Longitudinal speed of sound and volume per atom across crystals of space group Pm that contain sulfur

Below are 13 crystals of space group Pm that contain sulfur with their longitudinal speed of sound and volume per atom, calculated with PET-OMAD-S using UPET. Mean atomic masses were taken from the formulas rather than calculated.

```
crystal       mean atomic mass (u)  longitudinal speed of sound (km/s)  volume per atom (Å³)
Pb6Te2Se3S                  147.28                                3.06                29.554
Zn2Pb6Se5S3                 116.56                                3.07                26.441
Zn3PbTeSe2S                  90.12                                3.34                26.114
Sn6Te2Se3S                  103.04                                3.49                27.331
Zn3HgTeSe2S                  89.29                                3.75                24.418
Cu4Bi3SbS8                   78.71                                3.80                20.855
Cd2Ag4GeSnS8                 69.01                                4.00                22.998
Cu4BiSb3S8                   67.81                                4.12                20.285
LaLu4Sc3S12                  67.92                                4.23                21.315
Li4Cd2GeSnS8                 43.77                                4.24                21.607
Zn4TeSeS2                    66.53                                4.46                22.104
TaNbSbPS2                    81.78                                4.66                18.652
Cu3PS4                       43.73                                5.19                17.047
```

Where the mean atomic mass is higher, the longitudinal speed of sound is usually lower. Compare TaNbSbPS2 and Cu4BiSb3S8. The mean atomic mass is 81.78 u for TaNbSbPS2 and 67.81 u for Cu4BiSb3S8, so TaNbSbPS2 has the higher mean atomic mass. Still, its longitudinal speed of sound of 4.66 km/s is higher than the 4.12 km/s of Cu4BiSb3S8. Compare Li4Cd2GeSnS8 and Cu3PS4. Their mean atomic mass is nearly equal, 43.77 u and 43.73 u, while their longitudinal speed of sound clearly differs, 4.24 km/s and 5.19 km/s.